### Calculated mean nearest-neighbour distance and surface energy of films that contain oxygen

Listed below are 14 films that contain oxygen together with their mean nearest-neighbour distance and surface energy, as calculated with PET-MAD-S 1.6 using UPET 0.3.1.

| crystal | crystal structure | film | mean nearest-neighbour distance (Å) | surface energy (J/m²) |
|---|---|---|---|---|
| HfTiO4(100) | C2/m | 15.1 Å | 1.94 | 1.15 |
| Cr2CO(11-20) | P-6m2 | 5.4 Å | 1.92 | 2.22 |
| SnSiO4(010) | P2_1/c | 9.1 Å | 1.78 | 1.18 |
| NbVO5(010) | Cm | 7.4 Å | 1.73 | 0.45 |
| In4Te3O3(010) | Cm | 4.2 Å | 2.31 | 0.30 |
| Zr2N2O(001) | Pnma | 4.2 Å | 1.97 | 2.45 |
| CoPtSeO(11-20) | R3m | 7.7 Å | 2.01 | 0.70 |
| Bi2TeO2(100) | I4/mmm | 7.9 Å | 2.34 | 0.47 |
| Cd5HgO6(010) | C2/m | 5.0 Å | 2.28 | 1.59 |
| CuO(101) | P4_2/mmc | 10.3 Å | 1.87 | 0.81 |
| SrZrO3(100) | Pnma | 5.8 Å | 2.09 | 1.23 |
| NbWO4(100) | Cmmm | 10.5 Å | 1.96 | 1.93 |
| ZrTiO4(001) | C2/m | 12.9 Å | 1.90 | 1.33 |
| AlInCu2O4(11-20) | P-3m1 | 6.2 Å | 1.85 | 0.89 |

The mean nearest-neighbour distance ranges from 1.73 Å for NbVO5(010) to 2.34 Å for Bi2TeO2(100). Within this set, the surface energy does not follow the mean nearest-neighbour distance in any clear way. HfTiO4(100) and Cr2CO(11-20) have nearly the same mean nearest-neighbour distance, 1.94 Å and 1.92 Å, but clearly different values of surface energy, 1.15 J/m² and 2.22 J/m².